# Table of entropy at 298 K, formation energy, basal-plane thermal expansion coefficient at 300 K and bulk modulus for crystals of three elements

The table below lists the entropy at 298 K, formation energy, basal-plane thermal expansion coefficient at 300 K and bulk modulus of 13 crystals of three elements. All values were calculated with PBEsol in Quantum ESPRESSO.

```json
[
  {"crystal": "KNbO3", "structure": "R3m", "entropy at 298 K (J/(K·mol of atoms))": 20.7, "formation energy (eV/atom)": -2.61, "basal-plane thermal expansion coefficient at 300 K (×10⁻⁶/K)": 4.1, "bulk modulus (GPa)": 134.83},
  {"crystal": "ZrCO4", "structure": "I4_1/amd", "entropy at 298 K (J/(K·mol of atoms))": 11.8, "formation energy (eV/atom)": -2.38, "basal-plane thermal expansion coefficient at 300 K (×10⁻⁶/K)": 5.7, "bulk modulus (GPa)": 216.62},
  {"crystal": "ZrHf3N4", "structure": "P4/mmm", "entropy at 298 K (J/(K·mol of atoms))": 21.3, "formation energy (eV/atom)": -1.96, "basal-plane thermal expansion coefficient at 300 K (×10⁻⁶/K)": 6.3, "bulk modulus (GPa)": 284.97},
  {"crystal": "LiYSe2", "structure": "R-3m", "entropy at 298 K (J/(K·mol of atoms))": 35.1, "formation energy (eV/atom)": -1.72, "basal-plane thermal expansion coefficient at 300 K (×10⁻⁶/K)": 16.8, "bulk modulus (GPa)": 45.58},
  {"crystal": "RbScSe2", "structure": "R-3m", "entropy at 298 K (J/(K·mol of atoms))": 38.7, "formation energy (eV/atom)": -1.61, "basal-plane thermal expansion coefficient at 300 K (×10⁻⁶/K)": 14.7, "bulk modulus (GPa)": 43.40},
  {"crystal": "Sc2GaN3", "structure": "P-3m1", "entropy at 298 K (J/(K·mol of atoms))": 17.1, "formation energy (eV/atom)": -1.44, "basal-plane thermal expansion coefficient at 300 K (×10⁻⁶/K)": 8.7, "bulk modulus (GPa)": 216.89},
  {"crystal": "GaCuO2", "structure": "R-3m", "entropy at 298 K (J/(K·mol of atoms))": 20.8, "formation energy (eV/atom)": -1.38, "basal-plane thermal expansion coefficient at 300 K (×10⁻⁶/K)": 9.3, "bulk modulus (GPa)": 169.16},
  {"crystal": "LiYTe2", "structure": "R-3m", "entropy at 298 K (J/(K·mol of atoms))": 40.4, "formation energy (eV/atom)": -1.31, "basal-plane thermal expansion coefficient at 300 K (×10⁻⁶/K)": 18.4, "bulk modulus (GPa)": 36.42},
  {"crystal": "CaCN2", "structure": "R-3m", "entropy at 298 K (J/(K·mol of atoms))": 17.9, "formation energy (eV/atom)": -0.95, "basal-plane thermal expansion coefficient at 300 K (×10⁻⁶/K)": 13.5, "bulk modulus (GPa)": 74.93},
  {"crystal": "InTlS2", "structure": "R-3m", "entropy at 298 K (J/(K·mol of atoms))": 40.9, "formation energy (eV/atom)": -0.56, "basal-plane thermal expansion coefficient at 300 K (×10⁻⁶/K)": 9.5, "bulk modulus (GPa)": 55.53},
  {"crystal": "TiVC2", "structure": "P-6m2", "entropy at 298 K (J/(K·mol of atoms))": 12.9, "formation energy (eV/atom)": -0.50, "basal-plane thermal expansion coefficient at 300 K (×10⁻⁶/K)": 3.8, "bulk modulus (GPa)": 232.46},
  {"crystal": "CaCd2Sb2", "structure": "P-3m1", "entropy at 298 K (J/(K·mol of atoms))": 45.1, "formation energy (eV/atom)": -0.46, "basal-plane thermal expansion coefficient at 300 K (×10⁻⁶/K)": 13.0, "bulk modulus (GPa)": 45.71},
  {"crystal": "MoSiGe", "structure": "I4mm", "entropy at 298 K (J/(K·mol of atoms))": 24.1, "formation energy (eV/atom)": -0.40, "basal-plane thermal expansion coefficient at 300 K (×10⁻⁶/K)": 6.9, "bulk modulus (GPa)": 199.32}
]
```

The highest entropy at 298 K in the table belongs to CaCd2Sb2 (45.1 J/(K·mol of atoms)). The lowest entropy at 298 K belongs to ZrCO4 (11.8 J/(K·mol of atoms)). Broadly, the bulk modulus moves against the entropy at 298 K: a higher entropy at 298 K mostly goes with a lower bulk modulus. ZrHf3N4 and ZrCO4 show an exception. The entropy at 298 K is higher for ZrHf3N4 (21.3 J/(K·mol of atoms), against 11.8 J/(K·mol of atoms) for ZrCO4), yet the bulk modulus of ZrHf3N4 is higher: 284.97 GPa against 216.62 GPa. The same departure from the tendency also appears for MoSiGe and CaCN2: the entropy at 298 K of MoSiGe is higher (24.1 J/(K·mol of atoms) versus 17.9 J/(K·mol of atoms)), but its bulk modulus is higher, at 199.32 GPa compared with 74.93 GPa. For the 3 crystals that contain carbon, the mean entropy at 298 K comes to 14.2 J/(K·mol of atoms). The remaining crystals give a mean of 30.4 J/(K·mol of atoms).